## Crystals that contain indium: band gap, effective electron mass, density and effective hole mass

Calculations with r2SCAN+D3(BJ)-ATM, run in the unnamed plane-wave code, supplied the band gap, effective electron mass, density and effective hole mass of the 7 crystals that contain indium collected in the table below.

```
crystal              band gap (eV)  electron mass (mₑ)  density (g/cm³)  hole mass (mₑ)
GaInF6 (R-3)                 5.554                 0.5              4.9            3.09
YAlGaInO6 (R3)               3.494                 0.4              6.2            2.27
InOF (Fddd)                  2.175                 0.3              6.6            0.83
ScAlIn2N4 (C2)               2.217                 0.2              6.6            0.72
InHO (Fddd)                  2.621                 0.5              6.2            0.66
GaInS3 (R32)                 0.981                 0.1              4.7            0.66
Al5GaIn2As8 (I-4m2)          1.430                 0.1              4.5            0.22
```

As a rule, crystals with a larger effective electron mass here also have a larger band gap, though the pattern is not without exceptions. InOF and ScAlIn2N4 go against the tendency: InOF has the larger effective electron mass of the two (0.3 mₑ against 0.2 mₑ), while its band gap is smaller (2.175 eV against 2.217 eV). At one end of the range stands GaInF6, whose band gap of 5.554 eV is the largest here. At the other end is GaInS3, with 0.981 eV.